**Results for point defects in crystals that contain germanium: change in volume per atom and distance to the site's neighbours**

The following table holds the change in volume per atom and distance to the site's neighbours of 12 point defects in crystals that contain germanium. All values come from calculations with LDA in VASP.

```
crystal    crystal structure                      defect  change in volume (%)  mean distance to neighbours (Å)
GeC7                   P-43m   P-doped, cell of 64 atoms                 −0.70                            1.719
Si3Ge3N8                  Pm  Ga-doped, cell of 28 atoms                  2.22                            1.855
Zn2GeSnO6                 R3                    12.5% Li                 −0.60                            1.955
MgGeN2                Pna2_1   C-doped, cell of 32 atoms                  1.03                            2.023
Zr2SiGeO8                I-4  Hf-doped, cell of 24 atoms                 −0.51                            2.169
SiGe3                  P-4m2  As-doped, cell of 32 atoms                  1.19                            2.497
Ge3Sn                 Pmn2_1                     4.17% P                 −0.18                            2.510
Si2Ge2Sn                 R3m   P-doped, cell of 30 atoms                  0.14                            2.513
Si3Ge4Sn                 R3m                    6.25% As                  0.29                            2.525
SiGe3C                   R3m  Sb-doped, cell of 40 atoms                  1.85                            2.546
SiGe2Sn                P-4m2  In-doped, cell of 32 atoms                 −0.26                            2.564
SiGeSn2                 P3m1                      25% In                 −1.33                            2.731
```

In this table the change in volume per atom and the distance to the site's neighbours show no clear relation. Grouping the 6 crystals that contain tin gives a mean change in volume per atom of −0.32 %. Outside this group the mean is 0.85 %.